I ran PBE+D3 calculations in SIESTA for 10 crystals that contain arsenic, and the table gives their mean nearest-neighbour distance and density. The mean atomic mass is fixed by the formula of each crystal, so it is not an output of the calculations.

```
crystal        structure  mean nearest-neighbour distance (Å)  density (g/cm³)  mean atomic mass (u)
Mg4As2BrCl          P2/m                                2.731             3.37                 45.30
InAs         zinc blende                                2.674             5.35                 94.87
In5As3P2             R3m                                2.611             5.10                 86.08
In2AsP              P3m1                                2.605             5.00                 83.88
In2AsP               R3m                                2.603             5.00                 83.88
GaInAs2             P3m1                                2.542             5.23                 83.60
AlGa3SbAs2P           Pm                                2.466             4.61                 67.34
Ga4As3P            P-43m                                2.436             4.85                 66.83
Al3As2P           Cmc2_1                                2.417             3.21                 43.63
Al2GaAsP2          I-4m2                                2.400             3.33                 43.43
```

- Where the density is higher, the mean atomic mass is mostly higher too.
- Against this trend, GaInAs2 has a mean atomic mass of 83.60 u, which is lower than the 83.88 u of In2AsP (P3m1), although its density of 5.23 g/cm³ is higher than the 5.00 g/cm³ of In2AsP (P3m1).
- Density is mean atomic mass over volume per atom, so In2AsP (P3m1) can be less dense than GaInAs2 while having heavier atoms. Its atoms take up more room, 27.83 Å³ against 26.57 Å³.
- For the crystals that contain indium, 5 in all, the mean density comes to 5.14 g/cm³, against 3.87 g/cm³ for the remaining ones.